**A look at the defect formation energy and gap between filled and empty levels of tin interstitials**

I ran PBE calculations in VASP for 9 tin interstitials, and the table collects the resulting defect formation energy and gap between filled and empty levels.

```
crystal     crystal structure                             defect  defect formation energy (eV)  gap between filled and empty levels (eV)
Si3Ge2SnN8                 Pm  Sn interstitial, cell of 43 atoms                          3.83                                       1.5
ZnCdGeSnO6                 R3  Sn interstitial, cell of 41 atoms                          2.95                                       1.1
Cu2ZnSnS4                 I-4  Sn interstitial, cell of 33 atoms                          2.22                                       0.4
Si4SnC5                 I-4m2  Sn interstitial, cell of 51 atoms                         10.38                                       0.1
Cs2SnI6                 Fm-3m  Sn interstitial, cell of 37 atoms                         -0.69                                       0.0
Si4Ge3Sn                  R3m  Sn interstitial, cell of 33 atoms                          3.40                                       0.0
Si6Ge5Sn                 P3m1  Sn interstitial, cell of 37 atoms                          2.72                                       0.0
SnO2                 P4_2/nmc  Sn interstitial, cell of 25 atoms                          7.80                                       0.0
Si4Sn                      Cm  Sn interstitial, cell of 31 atoms                          3.19                                       0.0
```

If I sort the table by defect formation energy, the Sn interstitial in Si4SnC5 comes out on top at 10.38 eV and the Sn interstitial in Cs2SnI6 at the bottom at -0.69 eV. I looked for a link between the defect formation energy and the gap between filled and empty levels in these crystals and did not find a clear one. All defects here are neutral, and I give their energies for atoms exchanged with the pure elements.